# Calculated mean nearest-neighbour distance, density of states near the Fermi level and formation energy for crystals of space group P6_3/mmc

VASP calculations with r2SCAN gave the mean nearest-neighbour distance, density of states near the Fermi level and formation energy of the 10 crystals of space group P6_3/mmc set out in the table.

| crystal | mean nearest-neighbour distance (Å) | DOS within 0.2 eV of the Fermi level (states/eV per atom) | formation energy (eV/atom) |
|---|---|---|---|
| ZrMoN2 | 2.1947 | 0.24 | -1.064 |
| Ti2CS | 2.2471 | 0.26 | -1.461 |
| V2PC | 2.1547 | 0.41 | -0.811 |
| Nb2GaC | 2.3443 | 0.42 | -0.640 |
| KSnP | 3.0142 | 0.55 | -0.118 |
| CoIrSi | 2.3947 | 0.62 | -0.305 |
| CoNiSi | 2.2997 | 0.70 | -0.355 |
| Zr3As | 3.0036 | 1.02 | -0.439 |
| CoPd3 | 2.6794 | 1.06 | 0.016 |
| Co2Sn | 2.5139 | 1.53 | 0.282 |

For density of states near the Fermi level, the extremes are Co2Sn at 1.53 states/eV per atom and ZrMoN2 at 0.24 states/eV per atom, the former being the highest and the latter the lowest in the set. By and large, the formation energy rises with the density of states near the Fermi level. Crystals whose density of states near the Fermi level is higher tend to have a formation energy that is higher. It does not hold for Zr3As against KSnP: density of states near the Fermi level 1.02 states/eV per atom against 0.55 states/eV per atom, but formation energy -0.439 eV/atom against -0.118 eV/atom, so the formation energy of Zr3As is lower. Of the crystals listed, 4 contain cobalt. Their mean density of states near the Fermi level is 0.98 states/eV per atom, whilst the others come to 0.48 states/eV per atom.